We calculated the maximum atomic spin moments of 11 crystals of three elements with RPBE in SIESTA 5.4.2 and give the results in the table. The crystal structures were relaxed beforehand with PBEsol, a different method from the one used for these values. The mean atomic mass is read off the formula, so it does not depend on the calculations.

| crystal | max. spin moment of an atom (μB) | mean atomic mass (u) |
|---|---|---|
| BaMnPb2 (I4/mmm) | 3.992 | 151.67 |
| K2OsBr6 (Fm-3m) | 1.313 | 83.09 |
| Mn2CoRh (Heusler) | 3.185 | 67.93 |
| Cr2CoRh (Heusler) | 2.203 | 66.46 |
| Zr2CrN (P6_3/mmc) | 2.611 | 62.11 |
| CoMoSi (half-Heusler) | 0.000 | 60.99 |
| MnFe2Ni9 (P4/mmm) | 3.174 | 57.91 |
| MnAl2Ru (P4/mmm) | 2.390 | 52.49 |
| MnSbO3 (R3m) | 3.705 | 44.94 |
| CuCrO2 (C2/m) | 2.698 | 36.88 |
| TiCrN2 (P-3m1) | 2.516 | 31.97 |

The maximum atomic spin moments do not follow the mean atomic masses in any clear way in these data. The maximum atomic spin moment is largest for BaMnPb2 (3.992 μB) and smallest for CoMoSi (0.000 μB).